Crystals with the cubic perovskite structure that contain oxygen and their mean nearest-neighbour distance and Young's modulus

The table lists the mean nearest-neighbour distance and Young's modulus of 9 crystals with the cubic perovskite structure that contain oxygen, calculated with vdW-DF in SIESTA 5.4.2.

| crystal | mean nearest-neighbour distance (Å) | Young's modulus (GPa) |
|---|---|---|
| HfPbO3 | 2.273 | 214 |
| SnPbO3 | 2.277 | 195 |
| TaHgO3 | 2.198 | 183 |
| KTaO3 | 2.192 | 300 |
| TaZnO3 | 2.173 | 171 |
| PbZrO3 | 2.290 | 194 |
| TaCdO3 | 2.193 | 163 |
| PbTiO3 | 2.170 | 227 |
| MgTaO3 | 2.177 | 111 |

PbZrO3 shows the largest mean nearest-neighbour distance, 2.290 Å. At the other end, PbTiO3 has the smallest mean nearest-neighbour distance, 2.170 Å. No consistent trend connects the Young's modulus with the mean nearest-neighbour distance in this table. The mean nearest-neighbour distance increases steadily along the series TaZnO3 2.173 Å, TaCdO3 2.193 Å, TaHgO3 2.198 Å, in which a single element moves down its group.